**Calculated change in volume per atom, distance to the site's neighbours and maximum gap near the Fermi level for point defects in crystals that contain indium**

Calculations with r2SCAN, run in the unnamed plane-wave code, gave the change in volume per atom, distance to the site's neighbours and maximum gap near the Fermi level of 18 point defects in crystals that contain indium, which are listed in the table.

| crystal | crystal structure | defect | change in volume (%) | mean distance to neighbours (Å) | max. gap near the Fermi level (eV) |
|---|---|---|---|---|---|
| Ga4In2As3P3 | P1 | Al-doped, cell of 36 atoms | -1.20 | 2.44 | 1.190 |
| AlIn5As6 | Cm | Si-doped, cell of 24 atoms | -0.14 | 2.55 | 0.290 |
| InBiO3 | R3c | Tl-doped, cell of 40 atoms | 0.96 | 2.27 | 2.946 |
| Al2Ga3InN6 | Cm | 25% Mn | 1.07 | 1.99 | 0.633 |
| Ga3InCu4O8 | P2/m | Sn-doped, cell of 32 atoms | 3.93 | 2.11 | 0.571 |
| AlGa2In3N6 | Cm | Pb-doped, cell of 36 atoms | 1.36 | 2.20 | 0.768 |
| In4AsP3 | P-43m | Sn-doped, cell of 32 atoms | 2.06 | 2.74 | 0.408 |
| Sc3InN4 | Pmm2 | Mg-doped, +2% biaxial strain in the (001) plane, cell of 32 atoms | -0.29 | 2.23 | 1.795 |
| In2HgS4 | I4_1/amd | Si-doped, cell of 28 atoms | -1.86 | 2.40 | 0.604 |
| In4CdP4S | R3m | Al-doped, cell of 40 atoms | -1.19 | 2.41 | 1.021 |
| InSb | zinc blende | Sc-doped, cell of 32 atoms | 0.00 | 2.84 | 0.393 |
| Zn2In2CdO6 | R3m | Mg-doped, cell of 44 atoms | -0.06 | 2.05 | 1.045 |
| In2Si2O7 | C2/m | Pb-doped, cell of 33 atoms | 1.86 | 2.36 | 2.253 |
| GaIn2As3 | Imm2 | Si-doped, cell of 30 atoms | -0.26 | 2.50 | 0.330 |
| ZnAlInO4 | Imma | Cd-doped, cell of 28 atoms | 0.27 | 2.19 | 2.236 |
| Al3In3Sb5As | Pmm2 | Sn-doped, cell of 24 atoms | 1.01 | 2.80 | 0.239 |
| GaInO3 | P6_3/mmc | 16.7% Pb | 2.10 | 2.34 | 1.066 |
| CuInS2 | I-42d | 25% Ga | -3.15 | 2.32 | 0.549 |

Comparing the distance to the site's neighbours with the change in volume per atom gave no clear pattern for the crystals in the table.